**Ionisation energy and band gap of films with (010) faces**

For 7 films with (010) faces, the table gives the ionisation energy and band gap as calculated with PBE+D3 in CP2K. Before these calculations, the crystal structures are relaxed with PBEsol.

| crystal | crystal structure | film | ionisation energy (eV) | band gap (eV) |
|---|---|---|---|---|
| Cd2SnO4(010) | Pbam | 10.0 Å | 5.9 | 0.7 |
| CdAs(010) | Pbca | 3.9 Å | 4.5 | 0.9 |
| Li2Ga2Se3S(010) | Cm | 9.8 Å | 5.5 | 1.1 |
| Zn2Cd2TeSe3(010) | Cm | 10.5 Å | 5.5 | 1.5 |
| MgZn3O4(010) | Cm | 8.1 Å | 5.9 | 1.7 |
| SrCa3O4(010) | C2/m | 3.4 Å | 3.6 | 2.3 |
| CsPbBr3(010) | Pnma | 9.1 Å | 5.8 | 3.2 |

The largest band gap belongs to CsPbBr3(010), with 3.2 eV. At the other end, the band gap of Cd2SnO4(010) is smallest, with 0.7 eV. The band gap and the ionisation energy show no clear relation in this table. Separating the 3 crystals that contain cadmium from the rest gives mean values of band gap of 1.0 eV and 2.1 eV, respectively.